The table below contains 11 crystals that contain ruthenium, together with their maximum atomic spin moments as calculated in SIESTA 5.4.2 with LDA. The geometries used here come from a relaxation carried out beforehand with PBEsol. The mean atomic mass is given by the formula of each crystal and does not come from the calculations.

| crystal | structure | max. spin moment of an atom (μB) | mean atomic mass (u) |
|---|---|---|---|
| Fe6Ru | C2/m | 2.284 | 62 |
| Sr2RuBiO6 | Fm-3m | 1.817 | 58 |
| Co6PdRu | Pmm2 | 1.588 | 70 |
| AlCoCuRu | F-43m | 0.878 | 63 |
| BaSrRu2O6 | Fm-3m | 0.681 | 52 |
| Ca2RuO4 | Cmce | 0.653 | 35 |
| Sr2TaRuO6 | P4/mmm | 0.566 | 55 |
| CoIr2Ru3 | C2/m | 0.003 | 124 |
| TaRuO4 | P2_1/c | 0.000 | 58 |
| PtRu7 | Im-3m | 0.000 | 113 |
| Sr2ZrRuO6 | P4/mmm | 0.000 | 46 |

For Fe6Ru and AlCoCuRu, the mean atomic mass is nearly equal (62 u and 63 u), while the maximum atomic spin moment differs markedly (2.284 μB and 0.878 μB). No clear connection between the mean atomic mass and the maximum atomic spin moment can be seen among these crystals.